Elastic constant C11, bulk modulus and shear modulus, computed for crystals that contain titanium

So what's in the table: 6 crystals that contain titanium, with elastic constant C11, bulk modulus and shear modulus for each, worked out using WC in Quantum ESPRESSO.

| crystal | structure | C11 (GPa) | bulk modulus (GPa) | shear modulus (GPa) |
|---|---|---|---|---|
| SrTiO3 | cubic perovskite | 350 | 185.8 | 117 |
| TiPd3 | Cu3Au type | 306 | 208.2 | 101 |
| TiPt3 | Cu3Au type | 381 | 264.8 | 122 |
| TiGeO3 | cubic perovskite | 344 | 197.8 | 89 |
| TiZn3 | Cu3Au type | 147 | 117.2 | 50 |
| TiN | rock salt | 639 | 300.0 | 200 |

The range of elastic constant C11 runs from 147 GPa for TiZn3 up to 639 GPa for TiN. In most cases, a crystal with a higher shear modulus also has a higher elastic constant C11.

One exception is TiPd3 against TiGeO3: TiPd3 has the higher shear modulus (101 GPa versus 89 GPa), but its elastic constant C11 is lower, 306 GPa versus 344 GPa. The 3 crystals that belong to the Cu3Au type have a mean elastic constant C11 of 278 GPa, the rest 444 GPa.